Data set on crystals of space group I4/mmm: densities of states near the Fermi level

This section reports the densities of states near the Fermi level of 12 crystals of space group I4/mmm. The values were calculated with FLEUR, using PW91. These calculations start from structures relaxed with a different method, PBE. Unlike the other columns, the mean atomic mass is obtained directly from the composition.

```
crystal  mean atomic mass (u)  DOS within 0.2 eV of the Fermi level (states/eV per atom)
LaMnPb2                   152                                                       0.80
SrMnPb2                   139                                                       0.79
In                        115                                                       0.46
BaMnSb2                   109                                                       0.82
CuSn4                     108                                                       0.46
In4Cu                     105                                                       0.40
TaGa3                      98                                                       0.22
NbW4C5                     89                                                       0.48
Ta4NbC5                    88                                                       0.33
WSi2                       80                                                       0.09
Cu                         64                                                       0.32
LiCu2                      45                                                       0.31
```

The lowest density of states near the Fermi level was calculated for WSi2, 0.09 states/eV per atom, whereas BaMnSb2 reaches the highest density of states near the Fermi level in the set, 0.82 states/eV per atom. The densities of states near the Fermi level roughly follow the mean atomic masses, with the higher densities of states near the Fermi level found mostly among the crystals of higher mean atomic mass. This does not hold for SrMnPb2 compared with BaMnSb2. With a higher mean atomic mass, 139 u versus 109 u, SrMnPb2 nonetheless has a lower density of states near the Fermi level, 0.79 states/eV per atom versus 0.82 states/eV per atom. A mean density of states near the Fermi level of 0.80 states/eV per atom is obtained for the 3 crystals that contain manganese, compared with 0.34 states/eV per atom for the others.